## Computed ionisation energy, electron affinity and band gap for films that contain silicon

Using HSE06@PBE as implemented in GPAW, we computed the ionisation energy, electron affinity and band gap of 13 films that contain silicon. The table below summarizes these values. The crystal structures used here had been relaxed beforehand with a different method, LDA.

<table>
<tr><th>crystal</th><th>crystal structure</th><th>film</th><th>ionisation energy (eV)</th><th>electron affinity (eV)</th><th>band gap (eV)</th></tr>
<tr><td>SnSiO4(010)</td><td>Cmmm</td><td>6.4 Å</td><td>8.8</td><td>5.34</td><td>3.50</td></tr>
<tr><td>In2Si2O7(110)</td><td>C2/m</td><td>5.1 Å</td><td>8.6</td><td>4.51</td><td>4.13</td></tr>
<tr><td>Si6SbN5O3(110)</td><td>–</td><td>14 Å, Sb at the surface</td><td>5.3</td><td>4.11</td><td>1.23</td></tr>
<tr><td>SiGeN2O(010)</td><td>Cc</td><td>5.6 Å</td><td>7.2</td><td>3.80</td><td>3.41</td></tr>
<tr><td>SiO2(001)</td><td>P4_12_12</td><td>6.8 Å</td><td>9.3</td><td>3.68</td><td>5.61</td></tr>
<tr><td>SiSn(0001)</td><td>R-3m</td><td>20.6 Å, H-capped</td><td>4.8</td><td>3.64</td><td>1.13</td></tr>
<tr><td>ZrSi3O8(010)</td><td>Cmmm</td><td>9.4 Å</td><td>7.9</td><td>3.37</td><td>4.53</td></tr>
<tr><td>Si3N4(0001)</td><td>P6_3/m</td><td>5.8 Å</td><td>7.0</td><td>3.30</td><td>3.72</td></tr>
<tr><td>SiGe3(10-10)</td><td>P6_3mc</td><td>3.4 Å, H-capped</td><td>5.3</td><td>2.76</td><td>2.51</td></tr>
<tr><td>ZrSiO4(110)</td><td>I4_1/amd</td><td>7.0 Å</td><td>9.0</td><td>2.74</td><td>6.30</td></tr>
<tr><td>MgSiO3(10-11)</td><td>R-3</td><td>15.6 Å</td><td>6.9</td><td>1.74</td><td>5.15</td></tr>
<tr><td>SiC(10-10)</td><td>wurtzite</td><td>8.0 Å, H-capped</td><td>5.6</td><td>1.66</td><td>3.95</td></tr>
<tr><td>LiSi2N3(110)</td><td>Cmc2_1</td><td>13.7 Å</td><td>6.4</td><td>1.35</td><td>5.09</td></tr>
</table>

As a rule, though not without exceptions, a larger band gap goes along with a higher ionisation energy in this set. The trend does not hold for MgSiO3(10-11) and SnSiO4(010). Although the band gap of MgSiO3(10-11), 5.15 eV, is larger than that of SnSiO4(010), 3.50 eV, its ionisation energy is lower, at 6.9 eV against 8.8 eV. The band gap ranges from 1.13 eV for SiSn(0001) up to 6.30 eV for ZrSiO4(110).